# Crystals that contain oxygen: minimum direct gaps

Calculations with revTPSS in VASP were carried out for 10 crystals that contain oxygen. The table gives the resulting minimum direct gaps. Structural relaxation was carried out separately, with LDA, before the present calculations. Unlike the other columns, the mean atomic mass is not obtained from the calculations but from the composition.

```
crystal	mean atomic mass (u)	minimum direct gap (eV)
HfTiPb2O6 (P4/mmm)	74	1.67
Lu2GaBiO6 (P-6m2)	72	2.93
BaCaPt3O8 (R3m)	69	0.82
TiSnPb2O6 (P4/mmm)	68	1.87
BaSrCuBrO2 (R3m)	67	2.46
Hf3TiO8 (Pmm2)	59	3.04
TaSbO5 (Pm)	55	2.45
Ba2ZrTiO6 (Fm-3m)	51	2.51
Li2TaNbO6 (R-3)	38	3.03
La2Si3O9 (P6_3/m)	36	4.84
```

On the whole, the minimum direct gap is smaller where the mean atomic mass is higher, though the tendency is not strict. Comparing Lu2GaBiO6 with TaSbO5 gives a counterexample. The mean atomic mass is higher for Lu2GaBiO6 (72 u against 55 u), while the minimum direct gap is larger (2.93 eV against 2.45 eV).

Likewise, Hf3TiO8 does not follow the tendency when set beside Ba2ZrTiO6. Its mean atomic mass is higher (59 u against 51 u for Ba2ZrTiO6), and yet its minimum direct gap (3.04 eV) is larger than that of Ba2ZrTiO6 (2.51 eV). Of the crystals in the table, La2Si3O9 has the largest minimum direct gap (4.84 eV) and BaCaPt3O8 the smallest (0.82 eV).